## Point defects in crystals that contain tantalum: density of states near the Fermi level and change in volume per atom

For 11 point defects in crystals that contain tantalum, the density of states near the Fermi level and change in volume per atom were calculated with PBE using VASP. The results are collected in the following table.

| crystal | crystal structure | defect | DOS within 0.4 eV of the Fermi level (states/eV per atom) | change in volume (%) |
|---|---|---|---|---|
| TaNbC2 | P-3m1 | 25% Sb | 0.37 | 3.5 |
| TaMoN2 | P-3m1 | 25% C | 0.33 | 1.4 |
| TiTa2NbC4 | P2/m | 25% Hf | 0.32 | 1.4 |
| TiTaNbAl9 | Fmm2 | Cd-doped, cell of 36 atoms | 0.31 | 1.2 |
| ScTaMo4 | F-43m | 25% W | 0.54 | 0.5 |
| BaSrHfTaO6 | F-43m | Sn-doped, cell of 40 atoms | 0.18 | 0.5 |
| CaTa2PbO6 | I-42m | 8.33% N | 0.30 | -0.4 |
| HfTaSi | Fmmm | W-doped, cell of 36 atoms | 0.55 | -0.5 |
| TaMoN | P4/nmm | 25% W | 0.32 | -0.8 |
| TaSiC2 | P6_3mc | 25% N | 0.36 | -2.5 |
| TaAs | WC type | 12.5% C, +1.5% biaxial strain in the (0001) plane | 0.35 | -2.5 |

Knowledge of the density of states near the Fermi level of a crystal in this table gives little indication of its change in volume per atom. The crystals W-doped HfTaSi and Sn-doped BaSrHfTaO6 mark the two ends of the range in density of states near the Fermi level, with 0.55 states/eV per atom and 0.18 states/eV per atom, respectively.